## Crystals of space group P-6m2: density and volume per atom

The table below lists the density and volume per atom of 9 crystals of space group P-6m2, calculated with PET-OMat-S in UPET. The mean atomic mass in the table was taken from the formula, not calculated.

<table>
<tr><th>crystal</th><th>density (g/cm³)</th><th>volume per atom (Å³)</th><th>mean atomic mass (u)</th></tr>
<tr><td>ZrCo6Pt4Si2</td><td>12.104</td><td>13.522</td><td>98.6</td></tr>
<tr><td>TiMoC2</td><td>5.801</td><td>12.011</td><td>42.0</td></tr>
<tr><td>Cr2CN</td><td>6.602</td><td>8.175</td><td>32.5</td></tr>
<tr><td>KMg7</td><td>1.640</td><td>26.475</td><td>26.2</td></tr>
<tr><td>GaInBi2O6</td><td>7.812</td><td>14.848</td><td>69.8</td></tr>
<tr><td>Zr6BiSb</td><td>8.060</td><td>22.612</td><td>109.8</td></tr>
<tr><td>CsPbHCO3</td><td>5.133</td><td>18.539</td><td>57.3</td></tr>
<tr><td>Ag3Ir</td><td>12.902</td><td>16.597</td><td>129.0</td></tr>
<tr><td>CoNiPd2</td><td>10.286</td><td>13.337</td><td>82.6</td></tr>
</table>

Of the crystals in the table, KMg7 had the largest volume per atom (26.475 Å³) and Cr2CN the smallest volume per atom (8.175 Å³). Across the table, the volume per atom gave no clear indication of the density. For density we used mean atomic mass (in u) divided by volume per atom (in Å³), multiplied by 1.6605 for g/cm³. The 3 crystals that contain carbon had a mean volume per atom of 12.908 Å³, the others one of 17.898 Å³.